## Comparing crystals of three elements by elastic constant C11 and shear modulus

For 11 crystals of three elements, we calculated the elastic constant C11 and shear modulus with LDA, using VASP, and gathered the results in the table.

| crystal | structure | C11 (GPa) | shear modulus (GPa) |
|---|---|---|---|
| Si7PbC8 | P3m1 | 440.1 | 158 |
| Ca2ZnO3 | P-3m1 | 235.3 | 58 |
| HfRhBi | half-Heusler | 229.9 | 58 |
| GaBP2 | R3m | 222.3 | 84 |
| Al2CuIr | Heusler | 215.2 | 52 |
| Sc3AlSi | Pm-3m | 188.6 | 43 |
| Ni2AgSn | Heusler | 186.7 | 37 |
| Ga3As2P | P3m1 | 152.6 | 49 |
| Li2AuPd | Heusler | 109.9 | 30 |
| Sn2SeS | P4/mmm | 103.6 | 31 |
| Al2BiAs | P3m1 | 95.0 | 27 |

- Of all the crystals here, Si7PbC8 has the highest elastic constant C11 (440.1 GPa) and Al2BiAs the lowest (95.0 GPa).
- Crystals with a higher elastic constant C11 tend to have a higher shear modulus as well, though not in every case.
- The trend does not hold for Ca2ZnO3 and GaBP2. With 235.3 GPa against 222.3 GPa, Ca2ZnO3 is the one whose elastic constant C11 is higher, but its shear modulus is lower (58 GPa against 84 GPa).